Values of elastic constant C13, formation energy and transverse speed of sound for 19 crystals of space group P3m1 that contain sulfur. They were calculated in UPET with PET-OMat-S.

| crystal | C13 (GPa) | formation energy (eV/atom) | transverse speed of sound (km/s) |
|---|---|---|---|
| Zn2BeSe2S | 36 | -0.717 | 2.7 |
| Cd4Se3S | 32 | -0.625 | 1.7 |
| Mg4Te2SeS | 28 | -1.069 | 2.0 |
| Cd3HgSeS3 | 35 | -0.506 | 1.7 |
| MgZn2CdS4 | 39 | -0.903 | 2.5 |
| MgZn2Cd3S6 | 38 | -0.809 | 2.3 |
| MgBeCd2S4 | 44 | -0.841 | 2.1 |
| MgCd2Se2S | 41 | -0.744 | 2.4 |
| ScAgS2 | 53 | -1.223 | 2.2 |
| Mg2Cd4Te3S3 | 27 | -0.715 | 1.8 |
| MnWSeS | 90 | -0.085 | 2.2 |
| Cd2SeS | 34 | -0.629 | 1.8 |
| MnCrSeS | 36 | -0.420 | 2.5 |
| Mg6TeSe4S | 28 | -1.195 | 2.2 |
| Zn2BeSeS2 | 38 | -0.774 | 2.9 |
| Be3HgSeS3 | 46 | -0.668 | 2.8 |
| Mg2SeS | 34 | -1.332 | 2.5 |
| MgZn2SeS2 | 35 | -0.967 | 2.6 |
| Zn3TeS2 | 32 | -0.637 | 2.4 |

Formation energy ranges from -1.332 eV/atom for Mg2SeS to -0.085 eV/atom for MnWSeS. There is no clear link between formation energy and transverse speed of sound here.